Table of defect formation energy, gap between filled and empty levels and maximum shift of a host atom for tellurium vacancies

The values in the table are computed ones: the defect formation energy, gap between filled and empty levels and maximum shift of a host atom of 18 tellurium vacancies, from PBE runs in the unnamed code.

```
crystal       crystal structure                                                       defect  defect formation energy (eV)  gap between filled and empty levels (eV)  max. shift of a host atom (Å)
CdHgTeS                   P-4m2                  Te vacancy (next to 4 Hg), cell of 31 atoms                          0.96                                      0.44                          2.688
ZrTiTe2Se2                    –  Te vacancy (next to 2 Ti and 1 Zr), sheet, cell of 35 atoms                          1.33                                      0.00                          0.387
Cu3TeS3Cl                   R3m                                 Te vacancy, cell of 31 atoms                          1.55                                      0.00                          0.463
BiSbTe3                       –  Te vacancy (next to 3 Bi and 3 Sb), sheet, cell of 34 atoms                          1.57                                      0.58                          0.377
AgInTe2                   I-42d                                 Te vacancy, cell of 31 atoms                          1.66                                      0.33                          0.750
ZnCdTe2                     R3m         Te vacancy (next to 3 Cd and 1 Zn), cell of 27 atoms                          1.99                                      1.17                          0.773
CdPb5Te6                   C2/m                  Te vacancy (next to 6 Pb), cell of 23 atoms                          1.99                                      0.06                          0.150
Ga2TeS2                  I4_1md                                 Te vacancy, cell of 39 atoms                          2.01                                      0.99                          0.401
ZnTe                zinc blende                                 Te vacancy, cell of 31 atoms                          2.03                                      1.41                          0.928
Cd2TeSe                    P3m1                                 Te vacancy, cell of 35 atoms                          2.11                                      0.63                          0.772
CrAgTe2                     R3m                   Te vacancy (4-fold site), cell of 27 atoms                          2.33                                      0.00                          0.202
MgTe                  rock salt                                 Te vacancy, cell of 53 atoms                          2.49                                      0.00                          0.161
MgCd4Te4S                    Cm                   Te vacancy (site 2 of 4), cell of 29 atoms                          2.52                                      1.29                          0.853
Zn2TeSe                    P3m1                                 Te vacancy, cell of 35 atoms                          2.63                                      0.78                          0.725
Sc3BiTe3Se2S                  –           Te vacancy (next to 3 Sc), sheet, cell of 19 atoms                          2.64                                      0.00                          0.286
Mg2ZnCdTe4                   Cm         Te vacancy (next to 3 Mg and 1 Zn), cell of 31 atoms                          3.33                                      1.02                          0.779
Cs2MnTe2                   Ibam                                 Te vacancy, cell of 29 atoms                          3.47                                      0.85                          0.345
Be3CdTe2S2                  R3m                   Te vacancy (site 2 of 2), cell of 31 atoms                          4.21                                      0.34                          0.227
```

There is a tendency in the table: a larger maximum shift of a host atom mostly comes with a larger gap between filled and empty levels. An example that breaks the trend is the Te vacancy in AgInTe2, which has a larger maximum shift of a host atom than the Te vacancy in Cs2MnTe2 (0.750 Å and 0.345 Å) but a gap between filled and empty levels that is smaller (0.33 eV and 0.85 eV). Averaged over the 4 crystals that contain zinc, the gap between filled and empty levels is 1.09 eV. For the remaining crystals the average is 0.39 eV.

Each defect is neutral, and its energy is counted for atoms exchanged with the pure elements.